### Films that contain phosphorus and their calculated ionisation energy and band gap

We collect here the ionisation energy and band gap of 18 films that contain phosphorus. Each value was computed with LDA using GPAW. Before these calculations, all structures had been relaxed with r2SCAN.

```
crystal           crystal structure                    film  ionisation energy (eV)  band gap (eV)
Al3Ga2P5(010)                    Cm                   3.9 Å                   6.074          2.086
Al2Ga2AsP3(010)                  Cm                   9.8 Å                   5.599          0.909
AlP(11-20)                 wurtzite                   9.7 Å                   5.830          1.881
Ga4InP5(010)                     Cm                   3.9 Å                   5.768          1.818
BPS4(100)                       I-4                   7.9 Å                   5.335          1.935
CaZn2P2(10-11)                P-3m1                  12.3 Å                   4.989          0.894
AlGa2P3(100)                     C2                   5.8 Å                   5.679          0.479
BP(10-10)                  wurtzite                  13.8 Å                   5.147          0.440
OsP2(010)                      Pnnm                  17.7 Å                   5.659          0.593
Al2GaAsP2(010)                 Imm2                   3.9 Å                   5.828          1.978
Ca2PI(11-20)                   R-3m                   4.3 Å                   4.184          1.486
AlGeP(11-20)                   P3m1                   9.8 Å                   5.138          0.378
GaAlP2(11-20)                  P3m1                   9.6 Å                   5.787          1.636
Ba2TlPCl2(11-20)              P-6m2                   8.9 Å                   3.146          0.413
Cd2PCl(11-20)                  P3m1                   8.6 Å                   5.537          0.736
Al3As2P(110)                      –  12 Å, P at the surface                   5.436          1.008
AlGaInP3(010)                    Cm                   3.9 Å                   5.886          1.963
Al2GaAs2P(010)                 Imm2                   5.9 Å                   5.566          0.495
```

Of the crystals listed, Al3Ga2P5(010) has the largest band gap, at 2.086 eV. The smallest band gap belongs to AlGeP(11-20), at 0.378 eV. The data show a tendency for the ionisation energy and the band gap to move together. A crystal with a higher ionisation energy mostly has a larger band gap.

A counterexample is found in AlGa2P3(100) and Ca2PI(11-20). With 5.679 eV against 4.184 eV, AlGa2P3(100) has the higher ionisation energy. With 0.479 eV against 1.486 eV, its band gap is still smaller than that of Ca2PI(11-20). The ionisation energy is almost identical for BPS4(100) (5.335 eV) and Al3As2P(110) (5.436 eV). The band gap, by contrast, is 1.935 eV for BPS4(100) and 1.008 eV for Al3As2P(110).